The table lists c-axis lattice thermal conductivity at 300 K and density for 6 crystals of space group P-3m1. All values were calculated with PET-OMat-S in UPET.

| crystal | c-axis lattice thermal conductivity at 300 K (W/(m K)) | density (g/cm³) |
|---|---|---|
| KIrS2 | 3.2 | 5.904 |
| CaCd2P2 | 2.2 | 4.766 |
| Li2ZrN2 | 5.8 | 4.314 |
| Sc2AlN3 | 17.3 | 4.188 |
| CaMg2As2 | 4.7 | 3.333 |
| K2PdC2 | 12.4 | 2.808 |

KIrS2 has the highest density in the table, at 5.904 g/cm³. K2PdC2 has the lowest, at 2.808 g/cm³. Where the c-axis lattice thermal conductivity at 300 K is higher, the density is mostly lower. KIrS2 and CaCd2P2 go against this tendency. KIrS2 has the higher c-axis lattice thermal conductivity at 300 K of the two (3.2 W/(m K) against 2.2 W/(m K)). Yet its density is higher: 5.904 g/cm³ against 4.766 g/cm³.